For this screening we calculated the lattice parameter a and band gap of 9 crystals of space group R32 using revPBE as implemented in SIESTA, and the results are collected in the table.

```
crystal,a (Å),band gap (eV)
VFeO3,5.081,0.000
FeNiO3,4.988,0.000
TaNb2C3,5.308,0.000
Zn5Sn,4.708,0.000
Zn5Sb,4.534,0.000
Zn5Pb,4.765,0.000
Mg2Zn,5.304,0.000
Ta2WN3,5.091,0.000
Ta2NbN3,5.136,0.000
```

Among these crystals, TaNb2C3 has the largest lattice parameter a, at 5.308 Å, while Zn5Sb has the smallest lattice parameter a, at 4.534 Å. In this table, the band gap and the lattice parameter a show no clear relation to each other. Averaged over the 4 crystals that contain zinc, the lattice parameter a is 4.828 Å. For the others it is 5.121 Å.

As is usual for revPBE, the band gaps here are likely smaller than measured ones.